Films that contain antimony and their calculated electron affinity, surface energy and band gap

For 7 films that contain antimony, the electron affinity, surface energy and band gap listed here were obtained from calculations with PBEsol, carried out in GPAW 26.7.0.

| crystal | crystal structure | film | electron affinity (eV) | surface energy (J/m²) | band gap (eV) |
|---|---|---|---|---|---|
| Al2SbAs(11-20) | R3m | 10.5 Å | 4.580 | 0.6 | 0.43 |
| AlSb(110) | zinc blende | 19.6 Å | 4.290 | 0.6 | 0.57 |
| Ga6SbAs5(10-10) | P31m | 6.1 Å | 4.553 | 0.6 | 0.65 |
| Al2GaSb3(010) | Cm | 19.6 Å | 4.207 | 0.6 | 0.53 |
| Ga3Sb2As(100) | I-4m2 | 8.4 Å | 4.142 | 0.6 | 0.45 |
| GaSb(11-20) | wurtzite | 8.6 Å | 3.904 | 0.5 | 0.92 |
| AlIn2Sb3(100) | I-4m2 | 4.5 Å | 3.833 | 0.4 | 1.05 |

Of the crystals in the table, AlIn2Sb3(100) has the largest band gap, at 1.05 eV, and Al2SbAs(11-20) the smallest, at 0.43 eV. The surface energy generally decreases as the band gap increases. Where the band gap is larger, the surface energy is for the most part lower. A mean band gap of 0.51 eV is found for the 3 crystals that contain arsenic, and one of 0.77 eV for all other crystals in the table.